This table gives calculated minimum direct gap and ionisation energy for 13 films with (11-20) faces. The calculations used PBE and were run in VASP. Structural relaxation preceded the calculations and was carried out with PBEsol.

```
crystal,crystal structure,film,minimum direct gap (eV),ionisation energy (eV)
CdSe(11-20),wurtzite,6.5 Å,1.8,5.804
ZnSiN2(11-20),P3m1,4.6 Å,1.1,5.536
HgSe(11-20),wurtzite,6.5 Å,1.1,5.492
ZnHg4Se5(11-20),R3m,8.5 Å,0.8,5.343
Cd2PI(11-20),R3m,8.7 Å,1.4,5.299
SiC(11-20),wurtzite,"7.7 Å, H-capped",3.1,5.170
SnC(11-20),wurtzite,"5.3 Å, H-capped",3.1,5.011
GaAs(11-20),wurtzite,12.0 Å,1.2,4.997
LiScTe2(11-20),R3m,9.2 Å,0.8,4.748
GeSn2C(11-20),R3m,3.9 Å,0.6,4.539
SiGe3(11-20),P3m1,"9.9 Å, H-capped",1.4,4.526
Mg3P2(11-20),P-3m1,10.3 Å,0.9,4.371
LaYO3(11-20),P3m1,7.6 Å,3.1,4.169
```

For the crystals listed, the ionisation energy varies without any clear dependence on the minimum direct gap. Among these crystals, CdSe(11-20) shows the highest ionisation energy (5.804 eV), while LaYO3(11-20) shows the lowest (4.169 eV).